### Maximum atomic spin moment and maximum gap near the Fermi level of point defects in crystals that contain barium

Maximum atomic spin moment and maximum gap near the Fermi level, calculated with HSE06 in VASP, for 7 point defects in crystals that contain barium. Values are below. Structures were relaxed beforehand with a different method, PBEsol.

```
crystal     crystal structure                                      defect  max. spin moment of an atom (μB)  max. gap near the Fermi level (eV)
BaTiO3                    R3m                                     16.7% N                               0.7                               0.840
Ba2HfTiO6               Fm-3m                Ba vacancy, cell of 29 atoms                               0.0                               3.921
Ba2H3NO6                P-62m                   K-doped, cell of 24 atoms                               0.1                               3.920
BaLa2MnS5              I4/mcm                  Lu-doped, cell of 36 atoms                               4.3                               1.738
Ba2SrTi3O9               Amm2                Ba vacancy, cell of 29 atoms                               0.4                               2.732
BaNiO3                 P6_3mc                  Au-doped, cell of 30 atoms                               0.8                               1.281
Ba5SrO6                  C2/m  Ba vacancy (site 1 of 3), cell of 23 atoms                               0.4                               3.352
```

As maximum atomic spin moment goes up, maximum gap near the Fermi level mostly goes down. A few rows do not fit. Lu-doped BaLa2MnS5 is an exception with respect to BaTiO3 with 16.7% N. Its maximum atomic spin moment is larger (4.3 μB against 0.7 μB), but its maximum gap near the Fermi level is larger (1.738 eV against 0.840 eV). Maximum gap near the Fermi level runs from 0.840 eV for BaTiO3 with 16.7% N up to 3.921 eV for the Ba vacancy in Ba2HfTiO6.